**Results for sheets that contain selenium: mean nearest-neighbour distance and minimum direct gap**

Values of mean nearest-neighbour distance and minimum direct gap were calculated for 16 sheets that contain selenium using r2SCAN+D3(BJ) in VASP 6.6.1 and are tabulated here.

| crystal | form | mean nearest-neighbour distance (Å) | minimum direct gap (eV) |
|---|---|---|---|
| HgSnSe2 | single layer | 2.6768 | 0.5 |
| Sb4Se3S3 | single layer | 2.5567 | 1.5 |
| Ga3InSe4 | 2 layers | 2.4739 | 1.8 |
| ZrSe3 | 2 layers | 2.5391 | 1.0 |
| GaSe | 4 layers | 2.4445 | 1.7 |
| W3Se2S4 | single layer | 2.4323 | 1.9 |
| PtSn2Se5S | single layer | 2.5036 | 1.9 |
| Mo2Se3S | single layer | 2.4641 | 1.6 |
| GaInTeSe | 2 layers | 2.6335 | 1.5 |
| In6Te2Se3S | 2 layers | 2.6509 | 1.5 |
| Hf3SeS5 | single layer | 2.5498 | 2.1 |
| ZrHfSe2S2 | 2 layers | 2.5829 | 1.0 |
| HfSn2SeS5 | 2 layers | 2.5617 | 1.6 |
| Ga2InTeSe2 | 2 layers | 2.5305 | 1.4 |
| Zr2Se3S | 3 layers | 2.6246 | 0.8 |
| Sb4Te5Se | single layer | 2.9925 | 1.0 |

At 2.9925 Å, the mean nearest-neighbour distance of Sb4Te5Se is the largest in the set. The mean nearest-neighbour distance of W3Se2S4, 2.4323 Å, is the smallest. Crystals with a larger minimum direct gap tend to have a smaller mean nearest-neighbour distance, though not without exception. One exception is Hf3SeS5 compared with Mo2Se3S. Its minimum direct gap of 2.1 eV exceeds the 1.6 eV of Mo2Se3S, while its mean nearest-neighbour distance of 2.5498 Å is larger than the 2.4641 Å of Mo2Se3S.